For this exercise I calculated the outward shift of the neighbours, maximum atomic spin moment and defect formation energy of 11 point defects in crystals that contain cerium with PBEsol, running VASP 6.6.1, and collected the results in the table below.

| crystal | crystal structure | defect | mean outward shift of neighbours (Å) | max. spin moment of an atom (μB) | defect formation energy (eV) |
|---|---|---|---|---|---|
| CeCoSi | P4/nmm | Ce-on-Co antisite, cell of 24 atoms | 0.4 | 0.441 | 2.988 |
| LaCeO3 | P3m1 | La vacancy, cell of 29 atoms | 0.4 | 0.508 | 3.477 |
| Li8CeO6 | R-3 | Li vacancy (3-fold site), cell of 29 atoms | 0.2 | 0.108 | 3.971 |
| CeO2 | fluorite | Ce vacancy, cell of 23 atoms | 0.1 | 0.355 | 17.128 |
| CeY2H9 | P-3m1 | Y vacancy, cell of 35 atoms | 0.1 | 0.189 | 3.339 |
| LaCeSb2Te2 | P4mm | La-on-Ce antisite, cell of 24 atoms | 0.0 | 0.449 | -0.483 |
| CeB6 | Pm-3m | Ce vacancy, cell of 27 atoms | 0.0 | 0.640 | 1.179 |
| CeAl2 | cubic Laves | Al-on-Ce antisite, cell of 24 atoms | 0.0 | 0.429 | 0.043 |
| CeNiAs | P6_3/mmc | Ni vacancy, cell of 23 atoms | 0.0 | 0.651 | 0.913 |
| LaCeH4 | R-3m | Ce-on-La antisite, cell of 24 atoms | -0.1 | 0.744 | 0.495 |
| BaNaCeAsO6 | F-43m | Ce-on-Ba antisite, cell of 40 atoms | -0.1 | 0.822 | -0.185 |

The defect formation energy ranges from -0.483 eV for the La-on-Ce antisite in LaCeSb2Te2 up to 17.128 eV for the Ce vacancy in CeO2. As a rule, where the defect formation energy is higher, the outward shift of the neighbours is larger too. Among the exceptions I count the Ce vacancy in CeO2 and the Ce-on-Co antisite in CeCoSi. Here the crystal with the higher defect formation energy, the Ce vacancy in CeO2 (17.128 eV against 2.988 eV), has the smaller outward shift of the neighbours (0.1 Å against 0.4 Å). I split the table into the 4 crystals that contain oxygen and the remaining ones. Their mean defect formation energies are 6.098 eV and 1.211 eV. The defects are neutral, and their energies are given for atoms exchanged with the pure elements.